## Computed density and volume per atom for crystals of space group Cm

This table brings together 20 crystals of space group Cm and reports their density and volume per atom, which we compute with PBE in Quantum ESPRESSO.

| crystal | density (g/cm³) | volume per atom (Å³) |
|---|---|---|
| W2MoSi5Ge | 8.960 | 13.93 |
| Ti2Nb3MoN6 | 7.439 | 10.31 |
| CoNi2PtSi8 | 5.925 | 13.92 |
| TaNbO5 | 5.904 | 14.22 |
| Zn2CdO3 | 5.868 | 13.73 |
| InGe2SbTe5 | 5.743 | 32.76 |
| AlGa2InO6 | 5.478 | 11.44 |
| BaSrTi2O6 | 5.375 | 12.87 |
| AlGa3O6 | 5.232 | 10.54 |
| In2SiGeO7 | 5.200 | 12.84 |
| CuAg2TeS3I | 5.155 | 25.37 |
| Al2GaInN4 | 5.023 | 12.17 |
| MgMnSeO | 4.699 | 15.39 |
| MnFeAs2O6 | 4.431 | 13.37 |
| Al2GaBN4 | 4.078 | 9.70 |
| AlGaIn2P4 | 3.989 | 23.43 |
| Al6SbN5 | 3.748 | 13.06 |
| InB5P6 | 3.553 | 13.82 |
| AlGa2InS6 | 3.547 | 22.17 |
| Ca4B3SbO10 | 3.336 | 13.12 |

Of all entries, W2MoSi5Ge shows the highest density (8.960 g/cm³), while Ca4B3SbO10 shows the lowest (3.336 g/cm³). The volume per atom varies from crystal to crystal without any evident link to the density.

The density follows from two quantities, the mean atomic mass and the volume per atom. Dividing the first, in u, by the second, in Å³, and multiplying by 1.6605 yields g/cm³. The density hardly separates AlGa3O6 from CuAg2TeS3I, at 5.232 g/cm³ and 5.155 g/cm³, while the volume per atom does, at 10.54 Å³ and 25.37 Å³. The 3 crystals that contain silicon have a mean density of 6.695 g/cm³, the others one of 4.859 g/cm³.